Results for single layers: in-plane Young's modulus and mean nearest-neighbour distance

Using VASP at the PBE+D4 level, the in-plane Young's modulus and mean nearest-neighbour distance were computed for 7 single layers, and the table below reports them.

| crystal | in-plane Young's modulus (N/m) | mean nearest-neighbour distance (Å) |
|---|---|---|
| Bi2Te3 | 52.08 | 3.09 |
| Bi2Se3 | 62.65 | 2.90 |
| Sb2Se3 | 68.51 | 2.83 |
| Bi2S3 | 69.30 | 2.78 |
| Sb2S3 | 74.21 | 2.70 |
| As | 37.46 | 2.47 |
| P | 57.72 | 2.21 |

The values for in-plane Young's modulus and mean nearest-neighbour distance appear unrelated in this table.